## Listing of maximum atomic spin moment, lattice parameter a and formation energy for crystals of space group F-43m that contain oxygen

The table lists maximum atomic spin moment, lattice parameter a and formation energy for 9 crystals of space group F-43m that contain oxygen, calculated with r2SCAN in the unnamed plane-wave code.

| crystal | max. spin moment of an atom (μB) | a (Å) | formation energy (eV/atom) |
|---|---|---|---|
| BaCaRuBO6 | 1.6 | 7.515 | −1.829 |
| BaCaAlRuO6 | 1.7 | 7.748 | −2.519 |
| BaCaGaRuO6 | 1.7 | 7.847 | −2.205 |
| BaCaInRuO6 | 1.8 | 8.106 | −2.125 |
| TiNi4SiO8 | 1.6 | 8.185 | −2.022 |
| TiNi4GeO8 | 1.6 | 8.272 | −1.801 |
| TiNi4SnO8 | 1.6 | 8.424 | −1.749 |
| TiNi4PbO8 | 1.6 | 8.503 | −1.588 |
| Cu6SiO8 | 0.6 | 9.500 | −0.695 |

The formation energy is highest for Cu6SiO8, at −0.695 eV/atom, and lowest for BaCaAlRuO6, at −2.519 eV/atom. Across the table, formation energies and maximum atomic spin moments mostly move in opposite directions.

Compare BaCaInRuO6 with BaCaAlRuO6: the formation energy of BaCaInRuO6 is higher at −2.125 eV/atom (against −2.519 eV/atom), but its maximum atomic spin moment of 1.8 μB is larger than the 1.7 μB of BaCaAlRuO6. Of the crystals listed, 4 contain calcium. Their mean formation energy is −2.170 eV/atom, that of the others −1.571 eV/atom.